# Calculated density of states near the Fermi level and work function of films that contain phosphorus

Calculations with MS2 in GPAW give the density of states near the Fermi level and work function of the 6 films that contain phosphorus listed here. The crystal structures had been relaxed with PBEsol before these calculations.

| crystal | crystal structure | film | DOS within 0.2 eV of the Fermi level (states/eV per atom) | work function (eV) |
|---|---|---|---|---|
| Ba2P(10-11) | R-3m | 11.7 Å | 0.47 | 1.9 |
| CeRh2P2(100) | P4/nmm | 4.1 Å | 0.99 | 4.1 |
| LaFe2BiP(101) | – | 7 Å, Bi at the surface | 0.48 | 4.3 |
| In2AsP(11-20) | R-3m | 3.9 Å | 0.26 | 4.6 |
| SiP2(001) | Pa-3 | 8.5 Å | 0.04 | 5.1 |
| Ni2AsP(11-20) | P-6m2 | 7.0 Å | 0.40 | 5.1 |

Crystals with a higher density of states near the Fermi level tend to have a smaller work function. The trend does not hold everywhere. Compared with Ba2P(10-11), CeRh2P2(100) has a higher density of states near the Fermi level (0.99 states/eV per atom against 0.47 states/eV per atom), but its work function is larger (4.1 eV against 1.9 eV). Of the crystals in the table, CeRh2P2(100) has the highest density of states near the Fermi level at 0.99 states/eV per atom, and SiP2(001) has the lowest, at 0.04 states/eV per atom.